## Minimum optical phonon frequency and mean nearest-neighbour distance for a set of crystals of space group P3m1 that contain tin

Calculations with r2SCAN, carried out in the unnamed code, provide the minimum optical phonon frequency and mean nearest-neighbour distance of the 10 crystals of space group P3m1 that contain tin listed in the table below. The mean atomic mass requires no calculation. It is obtained from the formula of each crystal.

```
crystal   min. optical phonon at Γ (cm⁻¹)  mean atomic mass (u)  mean nearest-neighbour distance (Å)
InAgAuSn                            71.31                134.59                                 2.83
CdSnTeSe                            45.30                109.42                                 2.79
AuPdSnSb                            61.95                135.97                                 2.77
AgPdSnSb                            71.70                113.69                                 2.75
CuPdSnSb                           103.12                102.61                                 2.68
InCuAuSn                            88.23                123.51                                 2.68
SiSn2                               38.62                 88.50                                 2.64
Si2Ge3Sn                            53.63                 65.46                                 2.43
Ge9Sn4C3                            28.03                 72.78                                 2.25
Si7SnC8                             80.75                 25.71                                 1.89
```

In most cases, a larger mean nearest-neighbour distance is accompanied by a higher mean atomic mass. Compared with InCuAuSn, CdSnTeSe has the larger mean nearest-neighbour distance (2.79 Å against 2.68 Å) and nevertheless the lower mean atomic mass (109.42 u against 123.51 u), contrary to the tendency. In the sequence CuPdSnSb 2.68 Å, AgPdSnSb 2.75 Å, AuPdSnSb 2.77 Å, where only one element changes down a group, each step brings a rise in the mean nearest-neighbour distance.